## Crystals of space group R-3m: band gaps

Values of band gaps for 14 crystals of space group R-3m are given below. They were computed with VASP using HSE06. Crystal structures were relaxed with rev-vdW-DF2 before these calculations. Mean atomic masses are obtained from the formulas and are independent of the calculations.

```
crystal     mean atomic mass (u)  band gap (eV)
As                          74.9            0.0
C                           12.0            0.0
PbSb2Te4                   137.3            0.4
GeBi2As2I2                 127.7            0.4
PbBi2Te4                   162.2            0.8
AlSiTe                      60.9            1.5
AlSiS                       29.0            1.6
SnPbI4                     138.9            2.6
SnPbBr4                    107.6            2.9
HgCl2                       90.5            3.2
SnPbCl4                     78.0            3.2
BaSnCl4                     66.3            4.7
ZnCl2                       45.4            5.7
MgCl2                       31.7            6.9
```

The values of band gap give no clear indication of mean atomic mass here.